# Worked example: maximum gap near the Fermi level and change in volume per atom for copper-doped crystals

The maximum gap near the Fermi level and change in volume per atom of 13 copper-doped crystals are given below. These values come from calculations with PBEsol in VASP.

| crystal | crystal structure | defect | max. gap near the Fermi level (eV) | change in volume (%) |
|---|---|---|---|---|
| ZnS | P6_3mc | Cu-doped, +1.6% biaxial strain in the (0001) plane, cell of 32 atoms | 1.741 | -0.307 |
| NaMgSb | P4/nmm | Cu-doped, cell of 24 atoms | 0.850 | -3.108 |
| BaNiO3 | P6_3mc | Cu-doped, cell of 30 atoms | 0.532 | 0.383 |
| ZnSe | zinc blende | Cu-doped, cell of 32 atoms | 1.079 | -0.746 |
| KMnF3 | cubic perovskite | Cu-doped, cell of 40 atoms | 1.783 | -1.620 |
| Mg2HgTe2Se | I-4m2 | Cu-doped, cell of 30 atoms | 0.735 | -2.213 |
| MgSc2Se4 | I4_1/amd | Cu-doped, cell of 28 atoms | 0.687 | -2.235 |
| CsCdF3 | cubic perovskite | Cu-doped, cell of 40 atoms | 2.006 | -2.426 |
| LiTa2AgO6 | R3 | Cu-doped, cell of 40 atoms | 1.155 | -1.666 |
| MnF2 | P4_2/mnm | Cu-doped, cell of 24 atoms | 1.759 | -2.177 |
| Li3NbS4 | P-43m | Cu-doped, cell of 32 atoms | 2.240 | -2.979 |
| Li3Ag3BrCl5 | P3m1 | Cu-doped, cell of 36 atoms | 0.959 | -1.261 |
| Cs2NaAlCl6 | Fm-3m | Cu-doped, cell of 40 atoms | 3.281 | 0.639 |

Does the change in volume per atom follow the maximum gap near the Fermi level? For these crystals, no clear pattern emerges.